**Calculated volume per atom, bulk modulus and shear modulus of crystals that contain zinc**

For 10 crystals that contain zinc, the table gives the volume per atom, bulk modulus and shear modulus. These are calculated values, obtained with Stillinger-Weber in LAMMPS 22 Jul 2025.

```
crystal       structure  volume per atom (Å³)  bulk modulus (GPa)  shear modulus (GPa)
Zn4TeSeS2         I-42m                  22.8                81.5                 34.8
Zn5CdSe2S4         P3m1                  21.6                80.6                 33.7
Zn4TeSe2S          Ama2                  23.5                75.4                 33.1
Zn4TeSe3           Amm2                  24.3                75.0                 33.5
ZnCdHgS3           Imm2                  23.1                71.8                 28.1
Zn3Cd3SeS5           Cm                  22.8                70.2                 36.8
Zn2Hg2TeSe2S       P3m1                  25.8                67.3                 24.3
Zn2CdHgSe4          R3m                  25.2                59.7                 26.1
Zn5HgTe6           P3m1                  29.2                49.8                 18.9
ZnCd3Te3Se          R3m                  30.9                47.8                 22.1
```

The shear modulus is highest for Zn3Cd3SeS5, with 36.8 GPa, and lowest for Zn5HgTe6, with 18.9 GPa. As a rule, the volume per atom is smaller where the shear modulus is higher, with some exceptions. One exception is Zn4TeSe3, with a shear modulus of 33.5 GPa and a volume per atom of 24.3 Å³, compared with ZnCdHgS3, with a shear modulus of 28.1 GPa and a volume per atom of 23.1 Å³. Its shear modulus is higher, but its volume per atom is larger. Crystals that contain mercury, 4 in this table, average 24.4 GPa in shear modulus, while the others average 32.3 GPa.